## Density and volume per atom of elemental crystals

The table lists 14 elemental crystals. For each, it gives the density and volume per atom. All values were calculated with BLYP+D3(BJ) in the unnamed code.

| crystal | structure | density (g/cm³) | volume per atom (Å³) |
|---|---|---|---|
| Ga | Cmcm | 6.14 | 18.8 |
| C | R-3m | 2.26 | 8.8 |
| Sb | fcc | 7.53 | 26.9 |
| Sn | diamond | 5.50 | 35.9 |
| Fe | Fmmm | 8.34 | 11.1 |
| Ca | bcc | 1.80 | 37.0 |
| Ti | P6/mmm | 5.17 | 15.4 |
| Ir | fcc | 22.23 | 14.4 |
| Pb | fcc | 11.20 | 30.7 |
| Co | hcp | 9.26 | 10.6 |
| Ge | Cmmm | 6.24 | 19.3 |
| Cu | fcc | 9.49 | 11.1 |
| Rh | fcc | 12.37 | 13.8 |
| C | Fmmm | 2.29 | 8.7 |

- Ir has the highest density in the table, at 22.23 g/cm³. Ca has the lowest, at 1.80 g/cm³.
- Compare the volume per atom with the density. No clear pattern appears.
- Take the mean atomic mass in u. Divide it by the volume per atom in Å³. Multiply the result by 1.6605. This gives the density in g/cm³.